This table reports calculated elastic constant C12, elastic constant C44, density and mean nearest-neighbour distance for 9 crystals that contain niobium. The calculations used PET-MAD-S 1.6 in UPET.

```json
[
  {"crystal": "NbInSi2O8", "structure": "I-4m2", "C12 (GPa)": 81, "C44 (GPa)": 92.7, "density (g/cm³)": 5.104, "mean nearest-neighbour distance (Å)": 1.70},
  {"crystal": "Ti3Nb2N5", "structure": "R-3m", "C12 (GPa)": 146, "C44 (GPa)": 178.6, "density (g/cm³)": 6.613, "mean nearest-neighbour distance (Å)": 2.14},
  {"crystal": "TaNb3VN5", "structure": "R3m", "C12 (GPa)": 173, "C44 (GPa)": 155.0, "density (g/cm³)": 9.287, "mean nearest-neighbour distance (Å)": 2.15},
  {"crystal": "HfNbN2", "structure": "P4/mmm", "C12 (GPa)": 253, "C44 (GPa)": 33.8, "density (g/cm³)": 11.079, "mean nearest-neighbour distance (Å)": 2.24},
  {"crystal": "TiNbSiC", "structure": "R3m", "C12 (GPa)": 98, "C44 (GPa)": 116.5, "density (g/cm³)": 5.578, "mean nearest-neighbour distance (Å)": 2.28},
  {"crystal": "TaNb6P7", "structure": "R-3m", "C12 (GPa)": 100, "C44 (GPa)": 74.4, "density (g/cm³)": 6.884, "mean nearest-neighbour distance (Å)": 2.49},
  {"crystal": "Nb3Se4", "structure": "P6_3/m", "C12 (GPa)": 35, "C44 (GPa)": 60.3, "density (g/cm³)": 6.380, "mean nearest-neighbour distance (Å)": 2.61},
  {"crystal": "NbRu2", "structure": "cubic Laves", "C12 (GPa)": 202, "C44 (GPa)": 88.6, "density (g/cm³)": 10.626, "mean nearest-neighbour distance (Å)": 2.68},
  {"crystal": "Nb3Al", "structure": "Fm-3m", "C12 (GPa)": 136, "C44 (GPa)": 45.6, "density (g/cm³)": 7.266, "mean nearest-neighbour distance (Å)": 2.83}
]
```

With 253 GPa, HfNbN2 shows the highest elastic constant C12 of the crystals listed, whereas Nb3Se4 shows the lowest elastic constant C12, 35 GPa. Crystals with a higher density tend to have a higher elastic constant C12.

Comparing TaNb6P7 with Ti3Nb2N5 gives a counterexample. The density of TaNb6P7 (6.884 g/cm³) exceeds that of Ti3Nb2N5 (6.613 g/cm³), while the elastic constant C12 of TaNb6P7 (100 GPa) is lower than that of Ti3Nb2N5 (146 GPa). Separating the 3 crystals that contain nitrogen from the others gives mean elastic constant C12 values of 191 GPa and 109 GPa, respectively. The calculations say nothing about whether all of these crystals can be made, and some of them exist only on paper.